**Survey of formation energy, bulk modulus and Fermi velocity in crystals of two elements**

The table below lists the formation energy, bulk modulus and Fermi velocity of 7 crystals of two elements, all calculated with PBE in Quantum ESPRESSO 7.5.

```
crystal,formation energy (eV/atom),bulk modulus (GPa),mean Fermi velocity (×10⁵ m/s)
NiH (rock salt),-0.037,199.8,4.087
Ni3Au (Cu3Au type),0.092,177.0,2.173
TiNi (CsCl type),-0.354,159.4,3.329
ZrCd3 (Cu3Au type),-0.109,77.1,3.896
AuSn3 (Cu3Au type),0.037,60.0,8.873
LaTl3 (Cu3Au type),-0.341,44.8,5.963
BaHg (CsCl type),-0.541,23.3,6.327
```

Crystals with a higher bulk modulus mostly have a lower Fermi velocity, though the trend is not strict. Compare NiH with TiNi: the bulk modulus is higher for NiH (199.8 GPa against 159.4 GPa), while the Fermi velocity is higher (4.087 ×10⁵ m/s against 3.329 ×10⁵ m/s).